With PBE in the unnamed plane-wave code, the volume per atom and density were calculated for 13 crystals of space group I4/mmm that contain tin. The table collects the results. Unlike the other columns, the mean atomic mass was not calculated but taken from the formula.

| crystal | volume per atom (Å³) | density (g/cm³) | mean atomic mass (u) |
|---|---|---|---|
| Ge6SnSe7 | 23.8 | 5.5 | 79.09 |
| Cd6SnSe7 | 24.2 | 6.6 | 96.14 |
| Sr2HgSn | 33.2 | 6.2 | 123.64 |
| Sn2Pb2Se3S | 28.3 | 6.8 | 115.10 |
| Zn6SnSe7 | 20.6 | 6.1 | 75.98 |
| In3Sn | 27.7 | 6.9 | 115.79 |
| YScSn | 26.7 | 5.2 | 84.19 |
| Ca2HgSn | 28.5 | 5.8 | 99.86 |
| KLaZrSnO6 | 14.1 | 5.7 | 48.39 |
| Sn | 27.7 | 7.1 | 118.71 |
| Ba3Sn2O7 | 15.9 | 6.6 | 63.45 |
| SnPb4S5 | 26.7 | 6.9 | 110.78 |
| Ba4ZrTiSn2O12 | 14.3 | 6.5 | 55.89 |

Across the table, a larger volume per atom is mostly found in crystals whose mean atomic mass is higher. Against this tendency, In3Sn has a higher mean atomic mass than Ca2HgSn (115.79 u against 99.86 u) but a smaller volume per atom (27.7 Å³ against 28.5 Å³).